Using VASP with r2SCAN, maximum gap near the Fermi level and maximum atomic spin moment were calculated for 6 oxygen interstitials. The table gives the results. Structures used here were first relaxed at the PBE level.

| crystal | crystal structure | defect | max. gap near the Fermi level (eV) | max. spin moment of an atom (μB) |
|---|---|---|---|---|
| CrAuS2 | R-3m | O interstitial, cell of 29 atoms | 1.169 | 3.050 |
| SrHfO3 | cubic perovskite | O interstitial, cell of 41 atoms | 3.117 | 0.942 |
| NaHO | P2_1/m | O interstitial, cell of 25 atoms | 2.823 | 1.008 |
| WMoO6 | P4mm | O interstitial, cell of 33 atoms | 0.972 | 1.497 |
| MgMn3F8 | Immm | O interstitial, cell of 25 atoms | 1.675 | 4.621 |
| ScInCu2O4 | P2/m | O interstitial, cell of 33 atoms | 0.706 | 0.421 |

The maximum gap near the Fermi level and the maximum atomic spin moment do not follow each other in any clear way here.